Table of maximum gap near the Fermi level, outward shift of the neighbours and maximum shift of a host atom, zinc vacancies

The table below lists maximum gap near the Fermi level, outward shift of the neighbours and maximum shift of a host atom for 14 zinc vacancies, calculated with PBEsol in the unnamed code.

| crystal | crystal structure | defect | max. gap near the Fermi level (eV) | mean outward shift of neighbours (Å) | max. shift of a host atom (Å) |
|---|---|---|---|---|---|
| MgZn3F8 | Immm | Zn vacancy (site 1 of 2), cell of 35 atoms | 4.435 | 0.137 | 0.2 |
| ZnF2 | Pbcn | Zn vacancy, cell of 23 atoms | 4.060 | 0.184 | 0.2 |
| KLaZnH6 | P3m1 | Zn vacancy, cell of 53 atoms | 1.537 | 0.207 | 0.3 |
| Zn2SeS | P3m1 | Zn vacancy (site 4 of 6), cell of 47 atoms | 1.449 | −0.079 | 0.3 |
| ZnSe | R3m | Zn vacancy (site 2 of 4), cell of 31 atoms | 1.268 | −0.121 | 0.2 |
| Zn3HgS4 | P-4m2 | Zn vacancy (site 1 of 2), +1.2% biaxial strain in the (001) plane, cell of 31 atoms | 1.142 | −0.083 | 0.1 |
| Zn2Cd3TeS4 | I-4m2 | Zn vacancy, cell of 29 atoms | 1.080 | 0.028 | 0.3 |
| ZnCdTe2 | P-4m2 | Zn vacancy, cell of 31 atoms | 0.923 | −0.189 | 0.2 |
| ZnIn2Se4 | I-4 | Zn vacancy, −1% biaxial strain in the (001) plane, cell of 34 atoms | 0.904 | −0.246 | 0.3 |
| Zn2CdSe3 | P6_3mc | Zn vacancy (site 1 of 2), cell of 47 atoms | 0.770 | −0.129 | 0.3 |
| Zn2InCuSe4 | I-42m | Zn vacancy, cell of 31 atoms | 0.464 | −0.155 | 0.2 |
| ZnCdHgTe3 | P3m1 | Zn vacancy, −2.4% biaxial strain in the (0001) plane, cell of 23 atoms | 0.335 | −0.189 | 0.4 |
| Zn7TeSe2S4 | R3m | Zn vacancy (site 4 of 7), cell of 41 atoms | 0.320 | −0.273 | 0.3 |
| Zn2CdHg2Te5 | Imm2 | Zn vacancy (site 1 of 2), cell of 29 atoms | 0.205 | −0.171 | 0.2 |

Sorting by outward shift of the neighbours roughly sorts by maximum gap near the Fermi level as well, with a larger outward shift of the neighbours usually meaning a larger maximum gap near the Fermi level. The tendency breaks for the Zn vacancy in Zn2CdHg2Te5 and the Zn vacancy in ZnIn2Se4. Although the outward shift of the neighbours of the Zn vacancy in Zn2CdHg2Te5 (−0.171 Å) is larger than that of the Zn vacancy in ZnIn2Se4 (−0.246 Å), the maximum gap near the Fermi level of the Zn vacancy in Zn2CdHg2Te5 (0.205 eV) is smaller than that of the Zn vacancy in ZnIn2Se4 (0.904 eV). The Zn vacancy in Zn2InCuSe4 and the Zn vacancy in ZnCdTe2 are another exception: the Zn vacancy in Zn2InCuSe4 has the larger outward shift of the neighbours (−0.155 Å against −0.189 Å), yet its maximum gap near the Fermi level is smaller (0.464 eV against 0.923 eV). For the 5 entries that contain tellurium, the average maximum gap near the Fermi level comes to 0.573 eV, and for the remainder to 1.781 eV.